For 12 crystals that contain antimony, the mean nearest-neighbour distance and formation energy were calculated with SevenNet-0. The calculations were run in SevenNet, and the results are collected in the table. Mean atomic masses are taken from the formulas and are not results of the calculations.

```
crystal	structure	mean nearest-neighbour distance (Å)	formation energy (eV/atom)	mean atomic mass (u)
Si2SbAs3O14	P3	1.7402	-1.545	31.33
Sb2O5	Cmcm	2.0009	-1.256	46.22
TaNb2SbC2S2	Pmn2_1	2.3203	-0.207	72.08
Ga3SbAs2	Imm2	2.5228	-0.266	80.13
Sc2Al2GaSb5	Imm2	2.7058	-0.279	82.24
Ga3InSbAs3	Amm2	2.5353	-0.258	83.81
Zr10Al3Sb3	P-62m	2.8531	-0.582	84.90
Ga3In3SbAs5	Pm	2.5693	-0.242	87.50
GaIn2Sb2As	P3m1	2.7042	-0.154	102.97
In2SbAs	P3m1	2.7309	-0.158	106.58
HfCuSb	half-Heusler	2.8171	0.129	121.27
BiSb3Te4Se2	Pm	2.9346	-0.219	124.26
```

Among the listed crystals, the mean nearest-neighbour distance is largest for BiSb3Te4Se2, at 2.9346 Å, and smallest for Si2SbAs3O14, at 1.7402 Å. Crystals with a larger mean nearest-neighbour distance tend to have a higher mean atomic mass as well.

This does not hold for every pair. Sc2Al2GaSb5 has a larger mean nearest-neighbour distance than Ga3In3SbAs5 (2.7058 Å against 2.5693 Å), but a lower mean atomic mass (82.24 u against 87.50 u). For Zr10Al3Sb3 and GaIn2Sb2As, too, the tendency does not hold. The mean nearest-neighbour distance of Zr10Al3Sb3 is larger (2.8531 Å against 2.7042 Å), but a mean atomic mass of 84.90 u is calculated for Zr10Al3Sb3, which is lower than the 102.97 u obtained for GaIn2Sb2As.